For 12 sheets that contain molybdenum, electron affinity, band gap and ionisation energy were calculated with HSE06@PBE, using GPAW. The results are tabulated below. Geometry came from a prior rev-vdW-DF2 relaxation.

| crystal | form | electron affinity (eV) | band gap (eV) | ionisation energy (eV) |
|---|---|---|---|---|
| CdMoTeO6 | 2 layers | 4.446 | 4.50 | 8.9 |
| MoSiH4N2 | 2 layers | 3.971 | 2.96 | 6.9 |
| MoSe2 | parallel, Se over Se | 3.526 | 1.91 | 5.4 |
| WMoTe2Se2 | 2 layers | 3.457 | 1.52 | 5.0 |
| MoS2 | 2 layers | 3.838 | 1.86 | 5.7 |
| WMoTe4 | 3 layers | 3.515 | 1.27 | 4.8 |
| WMoBr4O4 | single layer | 5.400 | 2.20 | 7.6 |
| MoBr2O2 | single layer | 5.289 | 2.33 | 7.6 |
| MoO3 | 2 layers | 6.302 | 3.26 | 9.6 |
| WMoTe3Se | 2 layers | 3.299 | 1.38 | 4.7 |
| MoTe2 | turned 180°, Te over Mo | 3.541 | 1.38 | 4.9 |
| MoSnO5 | 2 layers | 5.378 | 4.13 | 9.5 |

In most pairs of crystals, the one with the larger electron affinity also has the higher ionisation energy. The tendency does not hold for WMoBr4O4 and CdMoTeO6. Despite a larger electron affinity (5.400 eV against 4.446 eV), WMoBr4O4 has a lower ionisation energy, 7.6 eV against 8.9 eV. Of all entries, MoO3 shows the largest electron affinity (6.302 eV) and WMoTe3Se the smallest (3.299 eV). Mean electron affinity: 5.363 eV for the 5 crystals that contain oxygen, 3.592 eV for the rest.